# Band gap, mean nearest-neighbour distance and density of crystals that contain gallium

For 10 crystals that contain gallium we compute the band gap, mean nearest-neighbour distance and density with r2SCAN, using VASP, and collect the results in the table below.

```
crystal              band gap (eV)  mean nearest-neighbour distance (Å)  density (g/cm³)
GaW3 (Pm-3n)                  0.00                               2.5594           16.786
AlGa4SbAs4 (Cm)               0.72                               2.4721            5.051
LiGa2Ag (P2/m)                0.00                               2.7429            6.596
MgGa2SiAs4 (Aem2)             0.68                               2.4068            4.414
ZrHfGa (Ima2)                 0.00                               2.7973            9.432
MgAl2Ga2CdO8 (Imm2)           3.48                               1.9509            5.178
Al2GaIn2Sb4As (C2)            0.62                               2.6552            5.045
GaIn3Sb2AsP (Pmm2)            0.00                               2.5897            5.375
GaSb3As4 (R3m)                0.30                               2.6116            4.492
GaTe (CsCl type)              0.00                               3.1917            6.546
```

The band gap and the mean nearest-neighbour distance largely run against each other: where the band gap is larger, the mean nearest-neighbour distance is usually smaller. Compare Al2GaIn2Sb4As with GaW3. The band gap of Al2GaIn2Sb4As is larger (0.62 eV against 0.00 eV), while its mean nearest-neighbour distance is larger (2.6552 Å against 2.5594 Å). GaTe shows the largest mean nearest-neighbour distance in the table (3.1917 Å), while MgAl2Ga2CdO8 shows the smallest (1.9509 Å).

These calculations leave open whether each of the crystals can actually be made, and some are known only on paper.